Each row of the table belongs to one of 12 crystals with the Heusler structure and shows its Poisson's ratio and lattice parameter a, as CP2K calculates them with PBEsol.

```
crystal,Poisson's ratio,a (Å)
AlFe2W,0.3523,5.7940
AlRu2W,0.4044,6.0736
LiPd2Si,0.3710,5.8902
ZrCu2Au,0.3619,6.2189
TiAlRu2,0.3063,6.0454
AgAuPb2,0.4407,7.2574
ZrCu2Ag,0.3656,6.2495
VAlFe2,0.2427,5.6525
LiCo2Sn,0.2951,5.9196
Ni2AgSn,0.3912,6.1481
LiCrRu2,0.3358,5.7740
TiAlNi2,0.3216,5.8327
```

The lowest Poisson's ratio belongs to VAlFe2 (0.2427), the highest Poisson's ratio to AgAuPb2 (0.4407). The lattice parameter a and the Poisson's ratio tend to rise together: a larger lattice parameter a usually comes with a higher Poisson's ratio. TiAlRu2 runs against this tendency: its lattice parameter a is larger than that of AlFe2W (6.0454 Å against 5.7940 Å), yet its Poisson's ratio is lower (0.3063 against 0.3523).